**Point defects in crystals that contain platinum: distance to the site's neighbours and change in volume per atom**

Below are 15 point defects in crystals that contain platinum. For each one the distance to the site's neighbours and change in volume per atom were calculated with PET-OMAD-S, using UPET 0.3.1.

```
crystal     crystal structure                      defect  mean distance to neighbours (Å)  change in volume (%)
PtSb                NiAs type  Ga-doped, cell of 32 atoms                            2.800                  0.85
In7Pt3                  Im-3m                    7.14% Hg                            2.822                 -0.04
PtAs                NiAs type                      25% Ge                            2.589                 -0.91
PtMo3                   Pm-3n  Cu-doped, cell of 32 atoms                            2.723                 -0.69
PtBiTe                  P2_13                     12.5% W                            2.511                 -0.93
SrPtAs               P6_3/mmc                    12.5% Ca                            3.270                 -1.19
Pt4Si3Ge                   Pm                    16.7% As                            2.701                  1.91
Pt3W                   I4/mmm                      20% Re                            2.764                 -0.30
Hf2PtIrSi2             Pmc2_1  Ag-doped, cell of 24 atoms                            2.532                  0.54
BaPtGe                  P2_13                       25% K                            3.772                 -0.48
Pt2PbO4                   P-1                     6.25% N                            1.950                 -0.41
Pt3IrSi4                   Pm                    8.33% Ga                            2.688                  0.64
Pt2SiGe                Pmn2_1  Al-doped, cell of 32 atoms                            2.648                 -0.35
NiPd2PtGe4                 Pm                      25% As                            2.543                  1.25
Al4Ni3Pt                   R3                      25% Ga                            2.686                  0.28
```

The change in volume per atom and the distance to the site's neighbours show no clear relation in this table. Of all the crystals, BaPtGe with 25% K has the largest distance to the site's neighbours. It is 3.772 Å. At the other end stands Pt2PbO4 with 6.25% N, with 1.950 Å.